# Calculated mean nearest-neighbour distance and density of crystals of space group P4/mmm

Calculations with SevenNet-l3i5 in SevenNet 0.13.0 gave the mean nearest-neighbour distance and density of 17 crystals of space group P4/mmm. The table shows the results. The mean atomic mass is not a calculated result. It follows from the formula.

| crystal | mean atomic mass (u) | mean nearest-neighbour distance (Å) | density (g/cm³) |
|---|---|---|---|
| Ti2InS4I | 58.2 | 2.4954 | 3.583 |
| LiMg14SbO16 | 22.7 | 2.0820 | 3.721 |
| KCoF3 | 31.0 | 2.2165 | 3.752 |
| CsPbICl2 | 107.6 | 3.1770 | 4.242 |
| Cs2InPBr6 | 89.1 | 2.9597 | 4.252 |
| Zn2SeS | 60.4 | 2.6192 | 5.551 |
| Ba2ZrMnO6 | 51.7 | 2.1915 | 6.119 |
| TiMnCd2O6 | 42.4 | 2.0661 | 6.176 |
| TiNbC2 | 41.2 | 2.2073 | 6.276 |
| Mn2CrGaN | 49.1 | 2.0384 | 7.521 |
| TiInCo2N | 58.9 | 2.1256 | 7.933 |
| VCu2Ge | 62.7 | 2.5619 | 7.944 |
| AlCo2Mo | 60.2 | 2.5316 | 8.027 |
| Ti2AlRu3 | 71.0 | 2.6409 | 8.229 |
| Fe2CuPdN | 59.1 | 2.0771 | 8.541 |
| VRuBi2O6 | 66.6 | 2.1167 | 8.929 |
| Hg2TeS | 140.2 | 2.9085 | 9.057 |

Crystals with a higher mean atomic mass mostly have a larger mean nearest-neighbour distance as well. An exception is Fe2CuPdN. Its mean atomic mass of 59.1 u is higher than the 31.0 u of KCoF3. Its mean nearest-neighbour distance of 2.0771 Å is smaller than the 2.2165 Å of KCoF3. Of all crystals here, CsPbICl2 has the largest mean nearest-neighbour distance, with 3.1770 Å. At the other end is Mn2CrGaN, with 2.0384 Å.